### Calculated band gaps of crystals that contain scandium

Below are 13 crystals that contain scandium. Their band gaps were calculated with LDA. The program was CP2K. Before these calculations, all structures were relaxed with PBEsol. The mean atomic mass is not a result of the calculations. It follows from the formula.

```
crystal             band gap (eV)  mean atomic mass (u)
Sc3In2N5 (Immm)               0.9                  43.5
YScAl2N4 (P2/m)               0.5                  30.5
Sc3InN4 (C2/m)                0.6                  38.2
ScAlSe3 (P6_3/mmc)            0.0                  61.8
Sc2SeN (P4/mmm)               0.0                  45.7
La3Sc2N5 (C2/m)               0.0                  57.7
YScAl4N6 (Pm)                 1.2                  27.2
Sc2SnPbO6 (P4/mmm)            0.0                  51.2
ScAlN2 (P-3m1)                0.2                  25.0
Sc2CuSnN4 (P-6m2)             0.0                  41.0
Sc2Al2SnC2 (R3m)              0.0                  40.9
ScGaN2 (P-4m2)                2.1                  35.7
ScAlO3 (R3)                   4.3                  24.0
```

The band gap and the mean atomic mass tend to move in opposite directions. There may be exceptions. Not every pair follows the trend. For Sc3In2N5, the band gap is 0.9 eV and the mean atomic mass is 43.5 u. For ScAlN2, they are 0.2 eV and 25.0 u. So Sc3In2N5 has the larger band gap but the higher mean atomic mass.